**Calculated density, formation energy and volume per atom for crystals that contain manganese**

Below are the density, formation energy and volume per atom for 8 crystals that contain manganese. All values were calculated with LDA using Quantum ESPRESSO 7.5.

| crystal | structure | density (g/cm³) | formation energy (eV/atom) | volume per atom (Å³) |
|---|---|---|---|---|
| ScMn2CrN | P4/mmm | 6.69 | −0.43 | 11.0 |
| TiMn2 | P6_3/mmc | 7.38 | −0.34 | 11.8 |
| ZrMn2 | P6_3/mmc | 8.33 | −0.23 | 13.4 |
| MnAuC2O6 | R-3 | 6.04 | −1.25 | 10.2 |
| MnRh3B2C2 | P-6m2 | 9.16 | 0.06 | 9.3 |
| HfMn2 | P6_3/mmc | 12.18 | −0.31 | 13.1 |
| LiNbMnO4 | Imma | 4.82 | −2.38 | 10.8 |
| Mn3FeNi12 | P4/mmm | 9.30 | −0.05 | 10.3 |

A higher formation energy mostly goes with a higher density in this table. The tendency does not hold for MnRh3B2C2 and HfMn2: MnRh3B2C2 has the higher formation energy, 0.06 eV/atom against −0.31 eV/atom, but a lower density, 9.16 g/cm³ against 12.18 g/cm³. Looking at the formation energy column, the highest value belongs to MnRh3B2C2 (0.06 eV/atom) and the lowest to LiNbMnO4 (−2.38 eV/atom).

With LDA, volumes usually come out slightly smaller than measured, which makes the densities slightly too high.